## Table of elastic constant C12, Young's modulus and Debye temperature for crystals that contain tin

For 17 crystals that contain tin the calculated elastic constant C12, Young's modulus and Debye temperature are given below. The calculations used PET-MAD-S 1.6 and were run in UPET.

| crystal | C12 (GPa) | Young's modulus (GPa) | elastic Debye temperature (K) |
|---|---|---|---|
| ZnIrRuSn (P4mm) | 140.0 | 228.50 | 347.5 |
| Ag2AuSn (P-3m1) | 73.3 | 52.52 | 161.2 |
| InPtSn (half-Heusler) | 67.3 | 77.49 | 195.0 |
| AgAuSn2 (P-3m1) | 57.7 | 57.80 | 174.3 |
| AuSn3 (Cu3Au type) | 56.0 | 28.04 | 119.0 |
| SnPbTeS (P4/mmm) | 51.6 | 58.84 | 196.9 |
| Mg2GeSnP4 (I-4) | 47.8 | 76.01 | 350.9 |
| Si5GeSn2 (P3m1) | 44.8 | 90.28 | 345.0 |
| CdSnTeS (P4/mmm) | 44.6 | 69.10 | 233.5 |
| Si2Ge3Sn (P3m1) | 42.0 | 93.41 | 327.0 |
| LiScSn (half-Heusler) | 40.0 | 69.71 | 295.8 |
| HgSnBi2 (R3m) | 38.4 | 24.07 | 104.0 |
| Sc3SnC (Pm-3m) | 38.3 | 178.66 | 493.1 |
| GeSn (P-3m1) | 32.7 | 56.13 | 215.3 |
| GeSnPb2 (P3m1) | 30.9 | 42.02 | 150.8 |
| SnSe2 (Fd-3m) | 29.4 | 56.57 | 219.5 |
| Si4SnC5 (I-4m2) | 22.4 | 361.07 | 872.3 |

There is no clear link between Debye temperature and elastic constant C12 in this set. Although ZnIrRuSn and Si5GeSn2 share nearly the same Debye temperature (347.5 K, 345.0 K), they differ clearly in elastic constant C12 (140.0 GPa, 44.8 GPa). Of all entries, ZnIrRuSn shows the highest elastic constant C12 (140.0 GPa) and Si4SnC5 the lowest (22.4 GPa).